Values: density and volume per atom of 21 crystals of space group Imm2 that contain sulfur, obtained from MACE-MPA-0 calculations run in MACE 0.3.16. Unlike the other columns, the mean atomic mass is fixed by the formula.

| crystal | density (g/cm³) | mean atomic mass (u) | volume per atom (Å³) |
|---|---|---|---|
| MnCrS2 | 4.403 | 43 | 16.1 |
| NaAlCuS3 | 3.145 | 35 | 18.5 |
| Sr2IrS2O2 | 5.791 | 66 | 19.0 |
| Zn5Se2S3 | 5.069 | 58 | 19.0 |
| NaGaCuS3 | 3.653 | 42 | 19.1 |
| Na2Bi2SO3 | 5.611 | 68 | 20.1 |
| MnGe3Se2S2 | 4.947 | 62 | 20.8 |
| SiGeSn2S8 | 3.747 | 50 | 22.0 |
| Na2Bi2S3O | 5.445 | 72 | 22.0 |
| ScGa2InS6 | 3.694 | 49 | 22.1 |
| Zn5TeSeS3 | 4.623 | 63 | 22.6 |
| Ga2S3 | 3.405 | 47 | 23.0 |
| Zn3TeSeS | 4.923 | 72 | 24.4 |
| Zn2CdSe2S | 4.901 | 72 | 24.5 |
| Zn5Te2SeS2 | 4.906 | 73 | 24.5 |
| Zn2Hg2SnS5 | 5.417 | 81 | 24.9 |
| GeAs2Te2S2 | 5.053 | 77 | 25.4 |
| CaZn2TeS2 | 3.742 | 60 | 26.8 |
| Cd5SeS4 | 4.725 | 77 | 27.0 |
| Cd5TeSeS3 | 4.965 | 86 | 28.9 |
| Cd2PbS3 | 5.000 | 88 | 29.2 |

In most pairs of crystals, the one with the higher mean atomic mass also has the larger volume per atom. Compare Sr2IrS2O2 and Ga2S3: the mean atomic mass is 66 u against 47 u, so higher for Sr2IrS2O2, but the volume per atom of Sr2IrS2O2, 19.0 Å³, is smaller than the 23.0 Å³ of Ga2S3. Mean volume per atom: 27.4 Å³ for the 4 crystals that contain cadmium, 21.8 Å³ for the rest.